**A table of crystals that contain sulfur with their minimum optical phonon frequency, maximum zone-centre phonon frequency without LO shift and volume per atom**

We calculated the minimum optical phonon frequency, maximum zone-centre phonon frequency without LO shift and volume per atom for 12 crystals that contain sulfur with PBE+D3(BJ) in CP2K. The results are given in the table.

| crystal | structure | min. optical phonon at Γ (cm⁻¹) | max. phonon at Γ, no LO shift (cm⁻¹) | volume per atom (Å³) |
|---|---|---|---|---|
| AgBiS2 | R-3m | 73.40 | 251.05 | 21.8 |
| SnS2 | P4_2/nmc | 44.96 | 370.15 | 25.3 |
| GeSeS | P3m1 | 152.03 | 351.04 | 20.8 |
| BiSbS3 | R3m | 55.01 | 280.27 | 24.5 |
| CdZnS2 | P3m1 | 49.03 | 325.65 | 22.4 |
| CdHgS2 | P-4m2 | 30.51 | 276.95 | 25.7 |
| In2SeS | R3m | 40.85 | 262.54 | 27.8 |
| Cd2TeS | P3m1 | 27.30 | 256.90 | 29.8 |
| GeS2 | P4_2/nmc | 47.82 | 452.02 | 21.8 |
| Al2SeS | R3m | 74.32 | 480.95 | 22.8 |
| Sb2S3 | R-3m | 61.98 | 292.20 | 23.6 |
| SnS2 | CdI2 type | 195.17 | 327.63 | 22.4 |

Reading down the column, we found the largest volume per atom for Cd2TeS (29.8 Å³) and the smallest volume per atom for GeSeS (20.8 Å³). As a rule, though not without exceptions, the crystals with the higher minimum optical phonon frequency were those with the smaller volume per atom. This did not hold for Al2SeS and GeS2. Although the minimum optical phonon frequency was higher for Al2SeS (74.32 cm⁻¹) than for GeS2 (47.82 cm⁻¹), the volume per atom of Al2SeS (22.8 Å³) was larger than that of GeS2 (21.8 Å³). For the 3 entries that contain cadmium, the mean volume per atom came to 26.0 Å³, whereas the other entries gave 23.4 Å³.